## Results for films that contain chlorine: electron affinity, minimum direct gap and ionisation energy

The electron affinity, minimum direct gap and ionisation energy of 11 films that contain chlorine follow, all computed in GPAW 26.7.0 with PBE0@PBE. A prior relaxation with PBE supplies the structures used here.

| crystal | crystal structure | film | electron affinity (eV) | minimum direct gap (eV) | ionisation energy (eV) |
|---|---|---|---|---|---|
| CsMgCl3(11-20) | – | 7 Å, Cl at the surface | 1.448 | 6.745 | 8.19 |
| K3Na2Cl5(110) | – | 11 Å, Na at the surface | 1.795 | 5.977 | 7.77 |
| TlCl(001) | rock salt | 6.5 Å | 1.672 | 5.049 | 6.72 |
| BaCl2(111) | fluorite | 12.8 Å | 1.167 | 7.466 | 8.51 |
| AgCl(001) | rock salt | 11.2 Å | 3.831 | 4.571 | 7.21 |
| Sr3Hg2PbCl12(11-20) | – | 8 Å, Hg at the surface | 3.318 | 4.302 | 7.58 |
| BaBrCl(100) | P4/nmm | 9.9 Å | 1.426 | 6.673 | 8.02 |
| K3Ag2Cl5(110) | – | 11 Å, Ag at the surface | 3.995 | 4.551 | 8.46 |
| Tl3ICl2(11-20) | P-6m2 | 4.6 Å | 1.988 | 4.494 | 6.33 |
| Cs2PbCl6(111) | Fm-3m | 6.3 Å | 4.853 | 3.531 | 8.38 |
| YClO(100) | P4/nmm | 3.9 Å | 1.534 | 7.409 | 8.81 |

Across the table, electron affinities and minimum direct gaps mostly move in opposite directions. Not every pair follows the rule. The electron affinity of AgCl(001) is larger than that of Tl3ICl2(11-20), 3.831 eV against 1.988 eV, yet its minimum direct gap, 4.571 eV, is larger than that of Tl3ICl2(11-20), 4.494 eV. The electron affinity ranges from 1.167 eV for BaCl2(111) to 4.853 eV for Cs2PbCl6(111).